# Crystals that contain carbon: minimum optical phonon frequency, elastic constant C44, elastic constant C13 and density

The table lists the minimum optical phonon frequency, elastic constant C44, elastic constant C13 and density of 19 crystals that contain carbon. All values were calculated with PET-OMat-S in UPET 0.3.1.

<table>
<tr><th>crystal</th><th>structure</th><th>min. optical phonon at Γ (cm⁻¹)</th><th>C44 (GPa)</th><th>C13 (GPa)</th><th>density (g/cm³)</th></tr>
<tr><td>VInC2</td><td>R3m</td><td>120</td><td>29</td><td>83</td><td>5.582</td></tr>
<tr><td>Si3Ge3SnC</td><td>R3m</td><td>77</td><td>39</td><td>36</td><td>4.476</td></tr>
<tr><td>TaGeC2</td><td>P3m1</td><td>40</td><td>48</td><td>119</td><td>8.671</td></tr>
<tr><td>Ge3C</td><td>P-3m1</td><td>47</td><td>41</td><td>46</td><td>5.306</td></tr>
<tr><td>Al2TeC</td><td>R3m</td><td>106</td><td>19</td><td>25</td><td>4.134</td></tr>
<tr><td>Hf2W2C3</td><td>R-3m</td><td>41</td><td>58</td><td>158</td><td>14.108</td></tr>
<tr><td>Si3Ge5Sn3C</td><td>P3m1</td><td>33</td><td>35</td><td>31</td><td>4.803</td></tr>
<tr><td>TiSi2C3</td><td>I-4m2</td><td>198</td><td>43</td><td>126</td><td>3.388</td></tr>
<tr><td>V8Al2C3N3</td><td>P3m1</td><td>67</td><td>157</td><td>126</td><td>5.375</td></tr>
<tr><td>TiVWC2</td><td>R3m</td><td>132</td><td>116</td><td>159</td><td>9.075</td></tr>
<tr><td>GeSnC14</td><td>P-42m</td><td>200</td><td>274</td><td>152</td><td>4.880</td></tr>
<tr><td>TiNb2CN2</td><td>P-3m1</td><td>111</td><td>157</td><td>195</td><td>7.059</td></tr>
<tr><td>Ge5Sn2C</td><td>R3m</td><td>41</td><td>34</td><td>28</td><td>5.444</td></tr>
<tr><td>Ti8Al2C3N3</td><td>P3m1</td><td>62</td><td>128</td><td>93</td><td>4.535</td></tr>
<tr><td>CoNiC2O6</td><td>R-3</td><td>197</td><td>52</td><td>66</td><td>4.146</td></tr>
<tr><td>VWC2</td><td>P3m1</td><td>38</td><td>38</td><td>200</td><td>8.787</td></tr>
<tr><td>Zr2TaSiC2</td><td>P3m1</td><td>56</td><td>132</td><td>127</td><td>7.988</td></tr>
<tr><td>Ta3NbC4</td><td>P4/mmm</td><td>106</td><td>136</td><td>142</td><td>12.585</td></tr>
<tr><td>TaWSiC</td><td>R3m</td><td>127</td><td>8</td><td>204</td><td>12.326</td></tr>
</table>

At the two ends of the range of density stood Hf2W2C3 with 14.108 g/cm³ and TiSi2C3 with 3.388 g/cm³. A higher density tended to go with a higher elastic constant C13 in this table. Not every pair followed it. Ge5Sn2C had a higher density than TiSi2C3 (5.444 g/cm³ against 3.388 g/cm³), but an elastic constant C13 of 28 GPa, which was lower than the 126 GPa of TiSi2C3. Although Si3Ge5Sn3C and GeSnC14 were close in density, at 4.803 g/cm³ and 4.880 g/cm³, their elastic constants C13 of 31 GPa and 152 GPa were clearly apart. The mean density was 11.074 g/cm³ for the 4 crystals that contain tungsten and 5.891 g/cm³ for the rest.

Some of the crystals listed here exist only on paper. The calculations did not establish whether each of them can be made.